### Band gaps of crystals of space group Fm-3m

For 7 crystals of space group Fm-3m I computed the band gaps with RPBE. The calculations were carried out in GPAW, and the table summarizes the results. The structures used here had been relaxed with PBE in advance. I obtained the mean atomic mass from the chemical formula alone, not from the calculations.

```
crystal    band gap (eV)  mean atomic mass (u)
K2PtI6              0.47                114.96
K2ReI6              0.94                113.98
K2PtBr6             1.18                 83.63
Ba2HfTiO6           2.44                 59.70
Rb2TaNbO6           1.73                 54.08
K2PtCl6             1.84                 54.00
Li6MnCl8            2.44                 25.35
```

In the series K2PtCl6 1.84 eV, K2PtBr6 1.18 eV, K2PtI6 0.47 eV, where only one element changes down a group, the band gap falls at every step. As a rule, though not without exception, a crystal with a higher mean atomic mass has a smaller band gap here. This does not hold for Ba2HfTiO6 and K2PtCl6. Although Ba2HfTiO6 has the higher mean atomic mass (59.70 u against 54.00 u), its band gap (2.44 eV) is larger than that of K2PtCl6 (1.84 eV).